**Results for crystals that contain gold: bulk modulus, volume per atom and Young's modulus**

This table summarises the bulk modulus, volume per atom and Young's modulus of 9 crystals that contain gold. Each value comes from a MACE-MPA-0 calculation run in MACE 0.3.16.

```
crystal               bulk modulus (GPa)  volume per atom (Å³)  Young's modulus (GPa)
AgAuBi8 (C222)                     50.00                30.464                  16.57
LaCeAu2Bi2Sb2 (Pmm2)               60.40                26.925                  70.97
YAu (CsCl type)                    82.67                23.501                  87.29
InAu6Sn (P-6m2)                    94.56                19.418                  27.21
Al3Ni2Au3 (P4mm)                  129.45                15.021                  91.86
Ni2AuSn (P4_2/mmc)                143.01                14.856                  89.45
FeNiAu2 (P4/mmm)                  155.14                14.946                 135.80
Cr2AuRuO4 (C2/m)                  163.93                12.320                 154.83
Au3Ir2 (Immm)                     184.76                16.394                 124.51
```

The volume per atom ranges from 12.320 Å³ for Cr2AuRuO4 to 30.464 Å³ for AgAuBi8. Crystals with a larger volume per atom generally have a lower Young's modulus, although the trend is not without exceptions. Au3Ir2 and Ni2AuSn go against this tendency. Au3Ir2 has the larger volume per atom (16.394 Å³ against 14.856 Å³), yet its Young's modulus is higher (124.51 GPa against 89.45 GPa).